Exercise: electron affinity, ionisation energy and band gap for films with (11-20) faces that contain carbon

The table holds calculated electron affinity, ionisation energy and band gap for 8 films with (11-20) faces that contain carbon. The method was PBEsol, and the program was SIESTA. Structure relaxation was done earlier, with PBE.

```
crystal         crystal structure   film  electron affinity (eV)  ionisation energy (eV)  band gap (eV)
Sc2CS(11-20)                 P3m1  5.7 Å                     2.2                   3.291            1.1
ZrSiC2(11-20)                 R3m  9.9 Å                     2.6                   3.333            0.7
LiBC(11-20)              P6_3/mmc  5.5 Å                     3.4                   4.136            0.8
SnGeSiC(11-20)                R3m  3.8 Å                     4.0                   4.825            0.8
Ge3C(11-20)                P6_3mc  9.1 Å                     4.1                   4.308            0.2
Si6GeC(11-20)                P3m1  3.7 Å                     4.3                   5.054            0.7
Si5C(11-20)                  P3m1  3.6 Å                     4.3                   4.943            0.6
Si6SnC(11-20)                 R3m  3.8 Å                     4.4                   4.612            0.2
```

There is a trend. A higher ionisation energy tends to go with a larger electron affinity. Not every pair follows the trend. Take Si6GeC(11-20) and Si6SnC(11-20), with an ionisation energy of 5.054 eV and 4.612 eV. The electron affinity values are 4.3 eV and 4.4 eV. So the electron affinity of Si6GeC(11-20) is smaller, against the trend. Si6SnC(11-20) has the largest electron affinity in the table, 4.4 eV. The smallest electron affinity belongs to Sc2CS(11-20), with 2.2 eV.